# Calculation record: distance to the site's neighbours and change in volume per atom of point defects in crystals that contain vanadium

The table lists the calculated distance to the site's neighbours and change in volume per atom of 11 point defects in crystals that contain vanadium. All values were obtained with r2SCAN in VASP.

| crystal | crystal structure | defect | mean distance to neighbours (Å) | change in volume (%) |
|---|---|---|---|---|
| HfVO4 | Pmn2_1 | Bi-doped, cell of 24 atoms | 2.29 | 7.4 |
| VN | NiAs type | 12.5% S | 2.23 | 6.9 |
| TaV2 | cubic Laves | 25% Sc | 3.05 | 2.9 |
| VCoSi | half-Heusler | 12.5% Pd | 2.45 | 2.6 |
| V2AlC | P6_3/mmc | Pb-doped, cell of 32 atoms | 2.85 | 2.2 |
| BiVO4 | I4_1/a | Zr-doped, cell of 24 atoms | 2.01 | 1.6 |
| HfVSi | P4/nmm | 25% Zr | 2.73 | 0.8 |
| V3Sn | Pm-3n | 12.5% Pb | 2.80 | 0.5 |
| TaNbVN3 | Amm2 | 6.67% C | 2.16 | 0.3 |
| V3Ir | Pm-3n | 12.5% Ni | 2.64 | -0.8 |
| Mg2VBr6 | P-31m | 16.7% Se | 2.55 | -1.9 |

Within this table, knowing the distance to the site's neighbours of a crystal does not indicate its change in volume per atom.